### Crystals of space group Cmmm that contain oxygen: lattice parameter a, formation energy and lattice parameter b

Listed below are 8 crystals of space group Cmmm that contain oxygen together with their lattice parameter a, formation energy and lattice parameter b, as obtained from calculations with LDA in ABINIT.

```
crystal,a (Å),formation energy (eV/atom),b (Å)
HfSnO4,6.703,-2.9596,6.75
HfSiO4,6.264,-3.3875,6.43
HfSi2SnO8,6.273,-2.9037,6.40
Si2SnPbO8,6.290,-2.1700,6.46
HfGeO4,6.432,-2.9273,6.55
NaLiTa2O6,7.545,-2.9922,7.58
NbAlO4,6.326,-3.1626,6.43
Si2GeSnO8,6.079,-2.4874,6.23
```

- The largest lattice parameter a in the table belongs to NaLiTa2O6 (7.545 Å), whereas the smallest lattice parameter a is found for Si2GeSnO8 (6.079 Å).
- Crystals with a larger lattice parameter a tend to have a larger lattice parameter b as well, although the relation is not strict.
- Against this tendency, HfSi2SnO8 has a larger lattice parameter a than HfSiO4 (6.273 Å and 6.264 Å) but a smaller lattice parameter b (6.40 Å and 6.43 Å).
- Separating out the 4 crystals that contain silicon gives a mean lattice parameter a of 6.226 Å for this subset and 6.752 Å for the others.